Calculations with PBE in SIESTA provided the net spin moment per atom, volume per atom and Debye temperature of 6 crystals that contain cobalt, which are presented in the following table. The mean atomic mass is determined by the formula of each crystal and is therefore independent of the calculations.

| crystal | structure | net moment per atom (μB) | mean atomic mass (u) | volume per atom (Å³) | elastic Debye temperature (K) |
|---|---|---|---|---|---|
| FeCo | CsCl type | 2.29 | 57.39 | 11.6 | 510.3 |
| AlCo | CsCl type | 0.00 | 42.96 | 11.7 | 616.0 |
| TiCo | CsCl type | 0.42 | 53.40 | 13.3 | 451.9 |
| CdCoO2 | P-4m2 | 0.76 | 50.84 | 13.9 | 218.1 |
| HfCo | CsCl type | 0.38 | 118.71 | 15.8 | 303.4 |
| Cs4MnCoS4 | I222 | 0.80 | 77.38 | 32.1 | 153.7 |

Among the crystals in the table, AlCo has the highest Debye temperature, at 616.0 K, and Cs4MnCoS4 has the lowest Debye temperature, at 153.7 K. An inverse relation between Debye temperature and volume per atom is apparent. Crystals whose Debye temperature is higher generally have a smaller volume per atom, though not in every case. AlCo and FeCo go against this tendency. AlCo has the higher Debye temperature of the two (616.0 K against 510.3 K). Yet its volume per atom is larger: 11.7 Å³ against 11.6 Å³. PBE usually gives volumes slightly larger than measured, and therefore densities that are slightly too low.